Mean nearest-neighbour distance and surface energy in a set of films that contain aluminium

For 9 films that contain aluminium, the table lists the mean nearest-neighbour distance and surface energy as computed with PET-OMAD-S. I ran all calculations in UPET 0.3.1.

\begin{tabular}{lrrrr}
\hline
crystal & crystal structure & film & mean nearest-neighbour distance (Å) & surface energy (J/m²) \\
\hline
V2AlC(10-10) & P6\_3/mmc & 5.0 Å & 2.1319 & 3.1 \\
AlGaRu2(110) & P4/mmm & 4.2 Å & 2.5469 & 2.1 \\
TiAl4(11-20) & R-3m & 5.9 Å & 2.7302 & 1.3 \\
Sc5AlN6(100) & C2/m & 6.7 Å & 2.1262 & 1.2 \\
La2Al2I(11-20) & P6\_3/mmc & 4.4 Å & 2.9312 & 0.8 \\
Al5InAs6(010) & Cm & 12.2 Å & 2.4575 & 0.8 \\
Al2SbAs(11-20) & P3m1 & 6.3 Å & 2.4895 & 0.6 \\
AlSb(100) & I-4m2 & 16.3 Å & 2.7923 & 0.5 \\
AlInS3(10-10) & P6\_3/mmc & 10.2 Å & 2.3918 & 0.4 \\
\hline
\end{tabular}

The surface energy does not follow the mean nearest-neighbour distance in any clear way here. Of all entries, La2Al2I(11-20) has the largest mean nearest-neighbour distance (2.9312 Å) and Sc5AlN6(100) the smallest (2.1262 Å).